Maximum zone-centre phonon frequency without LO shift, mean nearest-neighbour distance and minimum optical phonon frequency for a set of crystals of space group Pnma

We calculated the maximum zone-centre phonon frequency without LO shift, mean nearest-neighbour distance and minimum optical phonon frequency for 12 crystals of space group Pnma and collected the results in the table below. The method was PET-OMat-S, and the program was UPET 0.3.1.

```
crystal	max. phonon at Γ, no LO shift (cm⁻¹)	mean nearest-neighbour distance (Å)	min. optical phonon at Γ (cm⁻¹)
NaCaAsO4	839.67	1.91	78.4
Rh2P	407.96	2.30	35.1
LiNiP	408.69	2.35	124.2
NiGe	263.37	2.36	99.6
PtWSi	426.22	2.40	57.7
PdSi	359.40	2.46	81.9
LaF3	433.30	2.46	75.1
PtGe	239.35	2.51	25.3
SnS	274.28	2.65	29.7
CsGeBr3	191.31	2.94	-66.7
CsSnBr3	162.82	3.09	-25.3
CsSrBr3	170.55	3.19	14.9
```

When we sorted the crystals by mean nearest-neighbour distance, the minimum optical phonon frequency mostly went the other way: where the mean nearest-neighbour distance was larger, the minimum optical phonon frequency was usually lower. The trend breaks for PdSi and Rh2P. Although the mean nearest-neighbour distance of PdSi is larger (2.46 Å, compared with 2.30 Å for Rh2P), the minimum optical phonon frequency of PdSi is higher (81.9 cm⁻¹, compared with 35.1 cm⁻¹). We found a further exception when we compared LiNiP with NaCaAsO4. The mean nearest-neighbour distance of LiNiP was larger, at 2.35 Å against 1.91 Å, while its minimum optical phonon frequency was higher, at 124.2 cm⁻¹ against 78.4 cm⁻¹. The minimum optical phonon frequency was highest for LiNiP at 124.2 cm⁻¹ and lowest for CsGeBr3 at -66.7 cm⁻¹. In the table above, a negative phonon frequency stood for an imaginary frequency. Such a value showed that the structure was not stable in this form.